This table covers 6 crystals of space group Cm that contain arsenic. The columns give minimum direct gap and effective hole mass, calculated with r2SCAN in the unnamed plane-wave code. Before these calculations, the structures had been relaxed with PBEsol.

\begin{tabular}{lrr}
\hline
crystal & minimum direct gap (eV) & hole mass (mₑ) \\
\hline
Al5In2Sb4AsP2 & 1.00 & 0.289 \\
AlGa4InAs2P4 & 1.76 & 0.243 \\
AlGa5As3P3 & 1.55 & 0.208 \\
Al2In4As3P3 & 1.26 & 0.193 \\
AlGaIn2As3P & 0.99 & 0.159 \\
AlGa4SbAs4 & 0.84 & 0.150 \\
\hline
\end{tabular}

AlGa4InAs2P4 has the largest minimum direct gap in the table, 1.76 eV. The smallest minimum direct gap belongs to AlGa4SbAs4, with 0.84 eV. A larger effective hole mass mostly goes with a larger minimum direct gap. Al5In2Sb4AsP2 does not follow this. Its effective hole mass is larger than that of AlGa5As3P3, 0.289 mₑ against 0.208 mₑ. Yet its minimum direct gap is smaller: 1.00 eV against 1.55 eV.